Below are effective electron mass, elastic constant C33 and elastic constant C12 of 12 crystals of space group P-3m1. None of the values is measured. They were computed in the unnamed plane-wave code with r2SCAN.

| crystal | electron mass (mₑ) | C33 (GPa) | C12 (GPa) |
|---|---|---|---|
| K3NaSe2O8 | 0.6 | 83.0 | 23 |
| Ba2SrF6 | 0.5 | 103.3 | 47 |
| BaSr2MgGe2O8 | 0.4 | 269.4 | 60 |
| ScAlCu2O4 | 0.6 | 487.4 | 84 |
| ScAlAg2O4 | 0.5 | 428.5 | 85 |
| AlGaCu2O4 | 0.6 | 557.0 | 88 |
| GaInCu2O4 | 0.5 | 427.5 | 92 |
| YSc2N3 | 0.2 | 410.9 | 100 |
| Y2InN3 | 0.4 | 324.2 | 106 |
| LaScAl2O6 | 2.3 | 291.1 | 129 |
| YGa2InO6 | 0.3 | 274.7 | 140 |
| ScGa2InO6 | 0.3 | 294.4 | 160 |

- At the top of the elastic constant C33 range is AlGaCu2O4, with 557.0 GPa. At the bottom is K3NaSe2O8, with 83.0 GPa.
- In this set, the elastic constant C33 does not follow the elastic constant C12 in any clear way.
- Split the table by whether the crystals contain copper. The 3 that do average 490.6 GPa in elastic constant C33. The rest average 275.5 GPa.

Not all of these crystals are known to be makeable. The calculations do not settle this. Some exist only on paper.